Here we look at 11 crystals of space group R3m. Their minimum optical phonon frequency, volume per atom and maximum zone-centre phonon frequency without LO shift, given in the table, come from calculations with PET-OMat-S carried out in UPET.

```
crystal     min. optical phonon at Γ (cm⁻¹)  volume per atom (Å³)  max. phonon at Γ, no LO shift (cm⁻¹)
Zn2AuPdGe2                             32.7                 18.70                                 181.5
Mn2FeCuSb2                             75.6                 17.72                                 231.0
SiSn2Pb                                27.4                 33.95                                 295.0
NaCrSeS                               122.6                 19.56                                 299.5
Ga4SbAsP2                              42.0                 23.77                                 345.8
Al2Ga3As5                              43.3                 23.71                                 366.0
GaIn3As3N                             -46.6                 25.14                                 478.1
Si9Ge                                  71.3                 20.70                                 500.0
Ga3InBAs5                              34.7                 22.89                                 601.8
ZrVSiC                                160.4                 13.90                                 603.5
GaBN2                                 261.4                  8.80                                1050.5
```

Of all the crystals in the table, SiSn2Pb has the largest volume per atom, 33.95 Å³, and GaBN2 the smallest, 8.80 Å³. There is a general tendency for the volume per atom to be smaller in crystals whose minimum optical phonon frequency is higher, even if not every pair follows it. One exception is Al2Ga3As5 compared with Zn2AuPdGe2. Its minimum optical phonon frequency of 43.3 cm⁻¹ exceeds the 32.7 cm⁻¹ of Zn2AuPdGe2, while its volume per atom of 23.71 Å³ is larger than the 18.70 Å³ of Zn2AuPdGe2. The table reports phonon frequencies, and the negative ones deserve a word of explanation. By convention they mark imaginary frequencies, which show that the structure would not remain stable in this form. It should be kept in mind that such calculations cannot tell us whether every one of these crystals can be made. Some are known only on paper.